## A table of elastic constant C11, elastic constant C13, elastic constant C33 and bulk modulus for crystals that contain vanadium

Here we look at 9 crystals that contain vanadium. For each one, the elastic constant C11, elastic constant C13, elastic constant C33 and bulk modulus were calculated with MACE-MPA-0, using MACE.

| crystal | C11 (GPa) | C13 (GPa) | C33 (GPa) | bulk modulus (GPa) |
|---|---|---|---|---|
| VMoTe2 (P-3m1) | 112.98 | 61.22 | 115.01 | 80 |
| VMoP2 (P-6m2) | 279.04 | 154.87 | 147.49 | 161 |
| VMoAs2 (P-3m1) | 246.24 | 130.88 | 377.00 | 168 |
| ZrVN2 (P-6m2) | 376.25 | 126.30 | 447.53 | 215 |
| ZrVN2 (P4/mmm) | 364.89 | 144.36 | 421.28 | 230 |
| HfVWC2 (R3m) | 418.12 | 189.98 | 412.09 | 260 |
| VMnC2 (P-6m2) | 406.59 | 202.64 | 537.78 | 285 |
| V3CrMoN5 (P3m1) | 487.20 | 171.47 | 500.35 | 285 |
| Nb2VCN2 (I4/mmm) | 518.41 | 185.50 | 333.51 | 293 |

Broadly speaking, where the bulk modulus is higher, the elastic constant C11 is higher as well. Compare VMoAs2 with VMoP2. Although VMoAs2 has the higher bulk modulus of the two (168 GPa and 161 GPa), its elastic constant C11 of 246.24 GPa is lower than the 279.04 GPa of VMoP2. The highest bulk modulus in this table is that of Nb2VCN2, 293 GPa, while the lowest is that of VMoTe2, 80 GPa. The 3 crystals that contain carbon have a mean bulk modulus of 279 GPa, while the rest have a mean of 190 GPa.